Properties of crystals of four elements: minimum direct gaps

For 18 crystals of four elements, the minimum direct gaps were calculated with PBE0, using VASP, and are collected in the table. Before these calculations, the structures were relaxed with PBE. The mean atomic mass was obtained from the formula, not from the calculations.

```
crystal     structure  minimum direct gap (eV)  mean atomic mass (u)
KScTi2O6         Amm2                    5.406                 27.58
Al2InBN4         Pmm2                    2.604                 29.45
Y2Al3BN6         P3m1                    3.666                 29.47
Al3In2BN6        P3m1                    1.802                 33.79
ScCuSO           Pmm2                    2.189                 39.14
YScGaN3          P3m1                    3.702                 40.93
HfCdSi2O7          C2                    6.231                 41.73
Mg2Zn3SeS4        R3m                    3.547                 45.20
MgCdSn2O6          Cm                    3.419                 47.01
Sr2HfTiO6        Amm2                    5.474                 49.76
Ba2ZrTiO6        P4mm                    4.683                 50.97
Ba2HfTiO6      P4/mmm                    4.013                 59.70
Ba2ZrHfO6       Fm-3m                    5.601                 64.04
ZrTiPb2O6        P4mm                    4.873                 64.95
TiSnPb2O6         R3m                    4.828                 67.70
AlGa4SbAs4       Imm2                    1.421                 72.73
CdPbSeS          P3m1                    2.612                107.66
Ba6SnPbO2       Fm-3m                    0.488                118.19
```

No consistent tendency links the minimum direct gap to the mean atomic mass among the listed crystals. A similar mean atomic mass, 40.93 u for YScGaN3 and 41.73 u for HfCdSi2O7, is accompanied by a clearly different minimum direct gap: 3.702 eV and 6.231 eV respectively.

Calculations of this kind leave open whether all of these crystals can be made, and some of them exist only on paper.